The table lists the elastic constant C12, lattice parameter a and transverse speed of sound of 10 crystals of space group Im-3m that contain germanium, calculated with PET-OMat-S in UPET.

```
crystal    C12 (GPa)  a (Å)  transverse speed of sound (km/s)
Ti4Ni7Ge6        115  7.715                              2.78
Zr4Ni7Ge6        118  7.937                              2.74
Zr4Ir7Ge6        136  8.236                              2.70
Ti4Ir7Ge6        130  8.073                              2.62
Hf4Ni7Ge6        125  7.896                              2.27
Ti4Pd7Ge6        115  8.163                              2.15
Zr4Pt7Ge6        137  8.373                              1.40
InNi4Ge3         116  6.040                              1.24
GaNi4Ge3         123  5.903                              1.17
Hf4Pt7Ge6        150  8.338                              1.01
```

As a tendency, the lattice parameter a increases with the elastic constant C12, so crystals with a higher elastic constant C12 mostly show a larger lattice parameter a. The tendency does not hold for GaNi4Ge3 and Ti4Pd7Ge6. Although the elastic constant C12 of GaNi4Ge3 is higher (123 GPa against 115 GPa), its lattice parameter a is smaller (5.903 Å against 8.163 Å). The 5 crystals that contain nickel have a mean lattice parameter a of 7.098 Å, while the others have one of 8.237 Å.